Elemental crystals and their calculated transverse speed of sound, mean nearest-neighbour distance and longitudinal speed of sound

The table below lists the transverse speed of sound, mean nearest-neighbour distance and longitudinal speed of sound of 6 elemental crystals, all calculated with TPSS in VASP.

```
crystal   transverse speed of sound (km/s)  mean nearest-neighbour distance (Å)  longitudinal speed of sound (km/s)
Al (fcc)                              3.53                                 2.84                               6.920
Ir (fcc)                              3.25                                 2.73                               5.538
W (bcc)                               2.91                                 2.75                               5.307
Cu (fcc)                              2.59                                 2.53                               5.208
Ta (bcc)                              2.15                                 2.85                               4.320
Pd (fcc)                              2.08                                 2.76                               4.690
```

The longitudinal speed of sound tends to follow the transverse speed of sound, being higher for most crystals whose transverse speed of sound is higher. Ta and Pd run against this tendency. Although the transverse speed of sound of Ta is higher, 2.15 km/s as against 2.08 km/s, its longitudinal speed of sound (4.320 km/s) is lower than that of Pd (4.690 km/s).